**Calculated maximum atomic spin moments of crystals that contain iron**

The table lists the maximum atomic spin moments of 11 crystals that contain iron, calculated with PBEsol in SIESTA. The crystal structures were relaxed beforehand with PBE. Unlike the other columns, the mean atomic mass comes from the formula alone and was not calculated.

\begin{tabular}{lrrr}
\hline
crystal & structure & max. spin moment of an atom (μB) & mean atomic mass (u) \\
\hline
YFeNi4Se8 & F-43m & 2.98 & 72.2 \\
FeCoAgPb & F-43m & 2.99 & 107.5 \\
CrFe & CsCl type & 1.51 & 53.9 \\
InFe2Co4Sb & R-3m & 3.00 & 73.0 \\
Fe2N & Pbcn & 1.54 & 41.9 \\
Fe4Co & I4/m & 2.53 & 56.5 \\
Fe4Ni & Fmmm & 2.54 & 56.4 \\
MnFeNiPt & Pmmm & 3.41 & 91.1 \\
MnFeNi6 & P4/mmm & 3.36 & 57.9 \\
Fe2CoNi & Amm2 & 2.67 & 57.3 \\
FeCoNiPd & Pmmm & 2.87 & 70.0 \\
\hline
\end{tabular}

As a tendency, a larger maximum atomic spin moment goes with a higher mean atomic mass. A few crystals may depart from it. The trend does not hold for MnFeNi6 and YFeNi4Se8. Although MnFeNi6 has the larger maximum atomic spin moment, 3.36 μB compared with 2.98 μB, its mean atomic mass of 57.9 u is lower than that of YFeNi4Se8, 72.2 u. FeCoAgPb and InFe2Co4Sb almost share a maximum atomic spin moment (2.99 μB, 3.00 μB), while their mean atomic mass values, 107.5 u and 73.0 u, lie clearly apart.

Not all of these crystals are known to exist outside of calculations, and results of this kind do not decide whether they can be made.